## Point defects in crystals that contain titanium: change in volume per atom and distance to the site's neighbours

Below, the table shows the change in volume per atom and distance to the site's neighbours of 14 point defects in crystals that contain titanium, as we calculate them with MACE-MPA-0 in MACE.

```
crystal    crystal structure                                           defect  change in volume (%)  mean distance to neighbours (Å)
TiTaAlC                P-3m1                       Mo-doped, cell of 32 atoms                -0.147                           2.1401
Ba2ZrTiO6               Pmm2                       In-doped, cell of 40 atoms                 1.498                           2.1886
TiRuPb2O6               I4/m                                          8.33% F                 3.824                           2.1964
Ti2CS               P6_3/mmc                       Hf-doped, cell of 32 atoms                 1.412                           2.2289
CaTiO3                  Pnma                       Bi-doped, cell of 40 atoms                 5.269                           2.2444
TiTa5C6                 Cmmm                                         8.33% Ge                 4.756                           2.4280
Ti4Bi2O11               C2/m                       Sn-doped, cell of 34 atoms                 0.357                           2.4455
TiW                     Cmmm                       Mn-doped, cell of 32 atoms                -1.083                           2.6646
TiNiSi2               P4/mmm                                         12.5% Zr                 2.183                           2.7224
TiTaW2                  Pmmm                       Hf-doped, cell of 32 atoms                 0.648                           2.8186
Ti2WMoSi4               Pmm2  25% Ge, +1.5% biaxial strain in the (001) plane                 3.662                           2.8240
Ti2Cu                 I4/mmm                                           20% Au                 1.918                           2.8297
TiZn3             Cu3Au type                                           25% Zr                 3.007                           2.8519
Ti                       hcp                                         6.25% Mg                 0.576                           2.9385
```

Sorting the crystals by distance to the site's neighbours does not bring the change in volume per atom into any clear order. The change in volume per atom ranges from -1.083 % for Mn-doped TiW up to 5.269 % for Bi-doped CaTiO3.